### Calculated band gaps of crystals that contain indium

For 10 crystals that contain indium, the band gaps were calculated with Quantum ESPRESSO at the PBEsol level and are given in the table. Structural relaxation had been carried out beforehand with PBE. Unlike the other columns, the mean atomic mass is not calculated but taken from the formula.

| crystal | structure | band gap (eV) | mean atomic mass (u) |
|---|---|---|---|
| InAuPdPt | Pmm2 | 0.0 | 153.32 |
| GaInAsP | P3m1 | 0.0 | 72.61 |
| In2NiCu2Ag | P-6m2 | 0.0 | 87.22 |
| TiInN2 | C2/m | 0.0 | 47.68 |
| In3SbP2 | Imm2 | 0.0 | 88.03 |
| Al3InB2As6 | Cm | 0.3 | 55.58 |
| Al5In2As5P2 | R3m | 0.7 | 57.22 |
| Al2In2AsP3 | Amm2 | 1.1 | 56.43 |
| AlInO3 | Imma | 1.6 | 37.96 |
| Al2InN3 | Cmc2_1 | 2.1 | 35.13 |

Separating the 5 crystals that contain aluminium from the others gives mean band gaps of 1.2 eV and 0.0 eV, respectively. The band gap and the mean atomic mass tend to change in opposite directions: crystals with a larger band gap mostly have a lower mean atomic mass. Al5In2As5P2 has a larger band gap than TiInN2 (0.7 eV against 0.0 eV), but its mean atomic mass is higher (57.22 u against 47.68 u). The calculations say nothing about whether all of these crystals can be made, and some of them exist only on paper.